All values in the table are calculated results: the shear modulus and elastic constant C12 of 14 crystals of the CsCl type, obtained with PBEsol in Quantum ESPRESSO.

| crystal | shear modulus (GPa) | C12 (GPa) |
|---|---|---|
| RbBr | 9.84 | 6.94 |
| MgHg | 14.17 | 52.15 |
| BaZn | 18.98 | 15.94 |
| CaCd | 21.32 | 28.65 |
| CaHg | 23.79 | 32.10 |
| GaPd | 30.43 | 151.47 |
| InPd | 33.87 | 128.20 |
| AlPd | 55.68 | 153.80 |
| RuGe | 83.53 | 137.48 |
| ZnRh | 83.71 | 167.14 |
| TaMo | 89.36 | 166.55 |
| VMn | 128.59 | 130.56 |
| CoB | 141.68 | 235.54 |
| ReW | 146.48 | 284.30 |

The highest shear modulus we found belongs to ReW, at 146.48 GPa. The lowest belongs to RbBr, at 9.84 GPa. Most of the time, the crystals whose elastic constant C12 is higher are also the ones whose shear modulus is higher. AlPd and VMn depart from this pattern. The elastic constant C12 is higher for AlPd (153.80 GPa) than for VMn (130.56 GPa), yet the shear modulus of AlPd, at 55.68 GPa, is lower than the 128.59 GPa found for VMn. The series AlPd 55.68 GPa, GaPd 30.43 GPa, InPd 33.87 GPa swaps one element for the next one down its group, and the shear modulus goes up at some steps and down at others. The elastic constant C12 is almost the same for InPd (128.20 GPa) and VMn (130.56 GPa), while the shear modulus differs clearly: 33.87 GPa against 128.59 GPa.